The table lists defect formation energy and maximum shift of a host atom for 18 point defects in crystals that contain aluminium. All values were calculated with PET-OMat-S in UPET.

```
crystal     crystal structure                                                                      defect  defect formation energy (eV)  max. shift of a host atom (Å)
AlIn3P4                 P-43m                                         Al-on-In antisite, cell of 32 atoms                        -0.729                          0.152
AlGaIn2As4              P-42m                                         Al-on-In antisite, cell of 32 atoms                        -0.482                          0.144
AlAs              zinc blende                                           Li interstitial, cell of 33 atoms                        -0.260                          0.054
Al2CoNi                  Pmma                                         Co-on-Ni antisite, cell of 32 atoms                         0.136                          0.017
Al2Ga3InP6               Pmm2                           In-on-Ga antisite (site 2 of 2), cell of 24 atoms                         0.399                          0.141
MgAl3B8                  Pmmm                                  Al vacancy (site 1 of 2), cell of 47 atoms                         0.479                          0.123
NaAlGe                 P4/nmm                                         Ge-on-Al antisite, cell of 24 atoms                         0.537                          0.059
Al2Cu                    Cmmm                                                Cu vacancy, cell of 35 atoms                         0.568                          0.098
Al3Pt2                  P-3m1                                                Pt vacancy, cell of 29 atoms                         0.570                          0.091
AlSb                 wurtzite  H interstitial, +0.8% biaxial strain in the (0001) plane, cell of 37 atoms                         1.013                          0.629
Sc2AlIn2N5                R3m                                            H interstitial, cell of 41 atoms                         1.132                          0.398
Al2GaInN4                  Pm                                         In-on-Ga antisite, cell of 32 atoms                         1.607                          0.161
Al2In5As7                 R3m                                  As vacancy (site 2 of 7), cell of 41 atoms                         2.019                          0.322
Ti3NbAl2C2               P3m1                                           Nb interstitial, cell of 33 atoms                         3.322                          3.387
Sr2TaAlO6               Fm-3m                                         Sr-on-Al antisite, cell of 40 atoms                         6.332                          0.688
InAlN2                    R3m                                           In interstitial, cell of 29 atoms                         6.438                          1.472
Al2GaInO6                  R3                                           Ga interstitial, cell of 41 atoms                         6.499                          1.198
GaAl3N4                  P3m1   Ga interstitial, +3% biaxial strain in the (0001) plane, cell of 33 atoms                         7.872                          0.817
```

The defect formation energy follows the maximum shift of a host atom in most cases. A larger maximum shift of a host atom tends to mean a higher defect formation energy. An example that breaks the trend is the Al-on-In antisite in AlIn3P4, whose maximum shift of a host atom of 0.152 Å is larger than the 0.059 Å of the Ge-on-Al antisite in NaAlGe, but whose defect formation energy of -0.729 eV is lower than the 0.537 eV of the Ge-on-Al antisite in NaAlGe.

The Ga interstitial in GaAl3N4 has the highest defect formation energy in the table, 7.872 eV. The Al-on-In antisite in AlIn3P4 has the lowest defect formation energy, -0.729 eV. The mean defect formation energy is 4.262 eV over the 4 crystals that contain nitrogen. Over the others it is 1.457 eV. Neutral defects only. Atoms added or removed come from or go to the pure elements.